**Table of work function and density of states near the Fermi level for a set of films that contain nickel**

The following table gives calculated values for 8 films that contain nickel. The work function and density of states near the Fermi level were computed with HSE06, and all runs were performed with the unnamed plane-wave code. The geometries were not relaxed in the present calculations. They had been relaxed earlier with r2SCAN.

| crystal | crystal structure | film | work function (eV) | DOS within 0.2 eV of the Fermi level (states/eV per atom) |
|---|---|---|---|---|
| ZnBe6Ni(11-20) | R-3m | 9.2 Å | 5.10 | 0.2 |
| Ni2PtRu3(100) | Pmma | 5.6 Å | 4.81 | 0.9 |
| Ni3Sn(10-10) | P6_3/mmc | 9.1 Å | 4.41 | 0.5 |
| NiCuAgSn(010) | P2_1/m | 4.3 Å | 4.31 | 0.4 |
| NiPdGe2(010) | P2_1/m | 3.5 Å | 5.09 | 0.4 |
| Al6NiCuPt2(11-20) | P3m1 | 8.3 Å | 4.84 | 0.3 |
| NiSi2(311) | fluorite | 4.9 Å | 4.84 | 0.3 |
| Al4CoNiRu2(100) | I4/mmm | 8.3 Å | 4.84 | 0.4 |

Where the work function is larger, the density of states near the Fermi level is usually lower. This does not hold for Ni2PtRu3(100) and NiCuAgSn(010). The work function is 4.81 eV for Ni2PtRu3(100) and 4.31 eV for NiCuAgSn(010), while the density of states near the Fermi level is 0.9 states/eV per atom and 0.4 states/eV per atom, so the density of states near the Fermi level of Ni2PtRu3(100) is higher. The highest density of states near the Fermi level in the table belongs to Ni2PtRu3(100) (0.9 states/eV per atom), the lowest to ZnBe6Ni(11-20) (0.2 states/eV per atom).